**Maximum gap near the Fermi level and substitution energy of point defects in crystals that contain aluminium**

The table below lists the maximum gap near the Fermi level and substitution energy of 14 point defects in crystals that contain aluminium, calculated with PBEsol in GPAW.

| crystal | crystal structure | defect | max. gap near the Fermi level (eV) | substitution energy (eV) |
|---|---|---|---|---|
| AlIn3As2P2 | Cmm2 | S-doped, cell of 32 atoms | 0.550 | 0.1 |
| GaAlSb2 | R3m | Zn-doped, cell of 28 atoms | 0.304 | 0.5 |
| AlB2Sb2As | P3m1 | Bi-doped, cell of 24 atoms | 0.495 | 0.8 |
| ScAl2InN4 | I-4 | Sn-doped, −1% biaxial strain in the (001) plane, cell of 32 atoms | 2.253 | 1.3 |
| Ga3AlAs4 | Pm | Si-doped, cell of 32 atoms | 0.636 | 1.3 |
| AlGa2As3 | Imm2 | Si-doped, cell of 30 atoms | 0.812 | 1.4 |
| AlFeBi2O6 | R3 | Ru-doped, cell of 40 atoms | 0.363 | 1.5 |
| AlIn4P5 | R3m | Pb-doped, cell of 30 atoms | 0.413 | 1.6 |
| Al2Se3 | Cc | As-doped, cell of 30 atoms | 0.854 | 1.9 |
| Al2TeSe | – | Sb-doped, sheet, cell of 36 atoms | 1.204 | 2.1 |
| Sr2TaAlO6 | C2/m | Si-doped, cell of 40 atoms | 3.527 | 2.8 |
| CsAlO2 | I4_1/amd | Si-doped, −1% biaxial strain in the (001) plane, cell of 32 atoms | 4.411 | 2.8 |
| ScAl5N6 | Cm | C-doped, cell of 36 atoms | 3.068 | 4.6 |
| Al2O3 | R-3c | N-doped, cell of 40 atoms | 4.477 | 5.5 |

In most cases a crystal with a higher substitution energy than another also has a larger maximum gap near the Fermi level. Sn-doped ScAl2InN4 and Pb-doped AlIn4P5 break the rule: Pb-doped AlIn4P5 has a higher substitution energy (1.6 eV against 1.3 eV) and still a smaller maximum gap near the Fermi level (0.413 eV against 2.253 eV).

Take one more pair, Ru-doped AlFeBi2O6 and S-doped AlIn3As2P2. The substitution energy is 1.5 eV for Ru-doped AlFeBi2O6 and 0.1 eV for S-doped AlIn3As2P2, so Ru-doped AlFeBi2O6 has the higher substitution energy. Still, the maximum gap near the Fermi level of Ru-doped AlFeBi2O6 (0.363 eV) is smaller than that of S-doped AlIn3As2P2 (0.550 eV). Averaged over the 4 crystals that contain oxygen, the maximum gap near the Fermi level is 3.195 eV. The remaining crystals average 1.059 eV. The largest maximum gap near the Fermi level in the table belongs to N-doped Al2O3 (4.477 eV), the smallest to Zn-doped GaAlSb2 (0.304 eV).

All defects here are neutral. Their energies assume that atoms are exchanged with the pure elements.